# Computed density, maximum zone-centre phonon frequency without LO shift and lattice thermal conductivity at 300 K of crystals that contain gallium

For 6 crystals that contain gallium I ran r2SCAN calculations in the unnamed code. The table gives the resulting density, maximum zone-centre phonon frequency without LO shift and lattice thermal conductivity at 300 K.

| crystal | density (g/cm³) | max. phonon at Γ, no LO shift (cm⁻¹) | lattice thermal conductivity at 300 K (W/(m K)) |
|---|---|---|---|
| AlGaIn2P4 (P-4m2) | 4.075 | 430.0 | 39.0 |
| Al2Ga3Sb5 (Imm2) | 4.976 | 320.7 | 36.8 |
| Ga6Sb5P (Pmm2) | 5.377 | 337.9 | 17.7 |
| AlGa3Bi2As2 (Cmm2) | 6.143 | 320.1 | 14.0 |
| Ga5Sb2As3 (Imm2) | 5.412 | 259.9 | 19.5 |
| AlGaInAs3 (P3m1) | 4.900 | 365.5 | 21.4 |

AlGa3Bi2As2 has the highest density in the table, 6.143 g/cm³. AlGaIn2P4 has the lowest, 4.075 g/cm³. The density and the lattice thermal conductivity at 300 K tend to move in opposite directions here. Compare Al2Ga3Sb5 and AlGaInAs3. The density of Al2Ga3Sb5 is higher (4.976 g/cm³ against 4.900 g/cm³), but its lattice thermal conductivity at 300 K, 36.8 W/(m K), is higher than that of AlGaInAs3, 21.4 W/(m K). Mean density: 5.485 g/cm³ for the 3 crystals that contain arsenic, 4.809 g/cm³ for the rest.